Calculations with PBE in GPAW 26.7.0 were carried out for 18 crystals of space group Pmm2. The resulting effective electron mass and minimum direct gap are summarized in the table. The crystal structures had previously been relaxed with PBEsol. No calculation is required for the mean atomic mass, which is determined by the formula.

| crystal | electron mass (mₑ) | minimum direct gap (eV) | mean atomic mass (u) |
|---|---|---|---|
| Ti2AlAuO6 | 3.060 | 1.42 | 41.57 |
| Sr2TaBiO6 | 2.145 | 2.18 | 66.12 |
| BaHf2PbO6 | 0.909 | 3.75 | 79.75 |
| Ta3SbO10 | 0.618 | 1.98 | 58.90 |
| ScAl2InSb4 | 0.607 | 0.87 | 87.60 |
| RbLiTa2O6 | 0.478 | 2.34 | 55.03 |
| Ba3Sn4PbO12 | 0.338 | 1.39 | 64.30 |
| Al4As3P | 0.307 | 1.41 | 45.46 |
| Ba3MgSn4O12 | 0.288 | 1.37 | 55.16 |
| Ba3CdSn4O12 | 0.241 | 1.21 | 59.56 |
| Al8SbAs6P | 0.232 | 1.00 | 51.13 |
| Mg3ZnSeS3 | 0.227 | 2.67 | 39.18 |
| SrZnAsI | 0.207 | 1.49 | 88.71 |
| Zn4TeSeS2 | 0.128 | 1.22 | 66.53 |
| ZnCdSeS | 0.112 | 1.02 | 72.21 |
| Al3GaSb2As2 | 0.087 | 0.55 | 68.00 |
| Al3InSb2As2 | 0.080 | 0.45 | 73.64 |
| MgZnHg2Te4 | 0.044 | 0.38 | 125.16 |

The largest effective electron mass in the table is found for Ti2AlAuO6 (3.060 mₑ), and the smallest effective electron mass for MgZnHg2Te4 (0.044 mₑ). In most cases, the effective electron mass is larger where the minimum direct gap is larger. One deviation is seen for SrZnAsI compared with ScAl2InSb4: the minimum direct gap is larger for SrZnAsI (1.49 eV) than for ScAl2InSb4 (0.87 eV), whereas the effective electron mass of SrZnAsI (0.207 mₑ) is smaller than that of ScAl2InSb4 (0.607 mₑ).